For 8 crystals that contain silver, the formation energy, minimum direct gap, effective electron mass and elastic constant C11 were calculated with LDA. The program used was SIESTA. The table below shows the results.

| crystal | formation energy (eV/atom) | minimum direct gap (eV) | electron mass (mₑ) | C11 (GPa) |
|---|---|---|---|---|
| YAgO2 (R-3m) | -2.58 | 3.046 | 0.61 | 179.5 |
| AgPO3 (R-3) | -1.75 | 1.398 | 0.41 | 369.2 |
| LiAgCl2 (R-3m) | -1.32 | 3.108 | 0.36 | 65.1 |
| CaAg2GeO4 (I-42m) | -1.60 | 0.354 | 0.22 | 131.4 |
| LiAl2AgTe4 (I-4) | -0.47 | 1.960 | 0.18 | 55.8 |
| LiAl2AgSe4 (I-4) | -0.85 | 2.191 | 0.18 | 69.2 |
| CuAgBr2 (P3m1) | -0.42 | 0.680 | 0.15 | 51.7 |
| AlCd2AgSe4 (I-42m) | -0.54 | 0.809 | 0.09 | 78.3 |

Among these crystals, the elastic constant C11 ranges from 51.7 GPa for CuAgBr2 to 369.2 GPa for AgPO3. The elastic constant C11 and the formation energy tend to move in opposite directions: a higher elastic constant C11 usually goes with a lower formation energy. The tendency does not hold for AlCd2AgSe4 and LiAgCl2. For AlCd2AgSe4, the elastic constant C11 is 78.3 GPa and the formation energy is -0.54 eV/atom. For LiAgCl2, they are 65.1 GPa and -1.32 eV/atom. So AlCd2AgSe4 has the higher elastic constant C11 but the higher formation energy. Averaged over the 3 crystals that contain oxygen, the elastic constant C11 is 226.7 GPa. Averaged over the rest, it is 64.0 GPa.